For 16 films with (110) faces, mean nearest-neighbour distance and surface energy were calculated with MACE-MPA-0 in MACE, and the table gives the results.

| crystal | crystal structure | film | mean nearest-neighbour distance (Å) | surface energy (J/m²) |
|---|---|---|---|---|
| In2Ge2O7(110) | C2/m | 5.2 Å | 1.85 | 0.792 |
| AlN(110) | zinc blende | 10.9 Å | 1.87 | 2.183 |
| Cu4SeO(110) | P-43m | 6.6 Å | 1.97 | 0.369 |
| Rb2KCrF6(110) | Fm-3m | 12.7 Å | 2.20 | 0.387 |
| CdO(110) | rock salt | 8.5 Å | 2.33 | 1.107 |
| CoCu2(110) | fluorite | 3.9 Å | 2.41 | 0.977 |
| AlCo(110) | CsCl type | 12.1 Å | 2.44 | 2.104 |
| GaCuTe2(110) | I-42d | 6.4 Å | 2.58 | 0.267 |
| Al3Rh(110) | P4/mmm | 8.0 Å | 2.61 | 1.266 |
| TiAlRu2(110) | Heusler | 17.0 Å | 2.61 | 2.463 |
| AlPt(110) | CsCl type | 13.0 Å | 2.62 | 0.839 |
| HfTaSi(110) | Fmmm | 6.7 Å | 2.63 | 2.067 |
| Mo(110) | bcc | 15.6 Å | 2.70 | 2.756 |
| Nb2GaRh(110) | Pmmm | 9.3 Å | 2.75 | 1.773 |
| Li3In(110) | Fm-3m | 4.7 Å | 2.88 | 0.527 |
| InBi(110) | zinc blende | 7.1 Å | 2.93 | 0.262 |

At the ends of the surface energy range stand InBi(110), with 0.262 J/m², and Mo(110), with 2.756 J/m². The table shows no clear tendency connecting surface energy with mean nearest-neighbour distance. The 3 crystals that contain indium have a mean surface energy of 0.527 J/m², the others one of 1.428 J/m².